Fermi velocities for a set of crystals of space group R3m

For this part of the work we calculated the Fermi velocities of 7 crystals of space group R3m, using LDA as implemented in Quantum ESPRESSO, and the results are collected in the table below. All calculations start from structures that had previously been relaxed with PBE+D3(BJ). The mean atomic mass in the table is not a result of the calculations but follows directly from the formula. Not all of the crystals considered here are necessarily accessible in practice, as calculations of this kind cannot show that, and some exist only on paper.

| crystal | mean atomic mass (u) | mean Fermi velocity (×10⁵ m/s) |
|---|---|---|
| SiPbSb2 | 119.7 | 5.35 |
| TaSe2 | 113.0 | 2.74 |
| HfPbPN | 107.7 | 4.23 |
| ZrTeSe | 99.3 | 2.27 |
| TiSeS | 53.0 | 1.96 |
| VSnBC | 48.1 | 2.26 |
| VGeBC | 36.6 | 2.47 |

The highest Fermi velocity in the table belongs to SiPbSb2 (5.35 ×10⁵ m/s), and the lowest to TiSeS (1.96 ×10⁵ m/s). There is a general tendency for the Fermi velocity to be higher where the mean atomic mass is higher, even if not every crystal follows it. This tendency does not hold everywhere. TiSeS has a higher mean atomic mass than VGeBC (53.0 u against 36.6 u), yet its Fermi velocity of 1.96 ×10⁵ m/s is lower than the 2.47 ×10⁵ m/s of VGeBC.